This table gathers maximum shift of a host atom, defect formation energy and outward shift of the neighbours for 10 point defects in crystals that contain indium. All of them came from SevenNet-0 calculations run in SevenNet.

| crystal | crystal structure | defect | max. shift of a host atom (Å) | defect formation energy (eV) | mean outward shift of neighbours (Å) |
|---|---|---|---|---|---|
| Ga2In2AsP3 | Pmm2 | In vacancy (next to 2 As and 2 P), cell of 31 atoms | 0.510 | 2.05 | -0.408 |
| In5As4P | R3m | As vacancy (site 1 of 4), cell of 29 atoms | 0.499 | 1.50 | -0.396 |
| GaInP2 | P-4m2 | In vacancy, cell of 31 atoms | 0.391 | 2.66 | -0.367 |
| AlGaIn2S6 | R3 | Al-on-In antisite (site 2 of 2), cell of 30 atoms | 0.290 | -0.98 | -0.168 |
| In2Ni9Sb | P4/mmm | In-on-Ni antisite (site 4 of 4), cell of 48 atoms | 0.212 | 0.60 | 0.102 |
| In2SbAs | P3m1 | In-on-As antisite, cell of 36 atoms | 0.116 | 1.01 | 0.107 |
| AlGaIn2O6 | R3 | In-on-Ga antisite, cell of 40 atoms | 0.162 | 0.70 | 0.112 |
| Al3InAs3P | Pm | In-on-Al antisite (next to 4 As), cell of 32 atoms | 0.144 | 0.72 | 0.141 |
| Sc2AlInO6 | R3 | In vacancy, cell of 39 atoms | 0.293 | 7.15 | 0.145 |
| ScAlIn2O6 | P-6m2 | In-on-Al antisite, cell of 40 atoms | 0.197 | 3.64 | 0.185 |

The maximum shift of a host atom ranged from 0.116 Å for the In-on-As antisite in In2SbAs to 0.510 Å for the In vacancy in Ga2In2AsP3. Where the maximum shift of a host atom was larger, the outward shift of the neighbours was usually smaller. The tendency did not hold for the In vacancy in Sc2AlInO6 and the In-on-As antisite in In2SbAs. Although the In vacancy in Sc2AlInO6 had the larger maximum shift of a host atom, 0.293 Å against 0.116 Å, its outward shift of the neighbours was larger (0.145 Å against 0.107 Å). The defects were neutral, and their energies referred to atoms exchanged with the pure elements.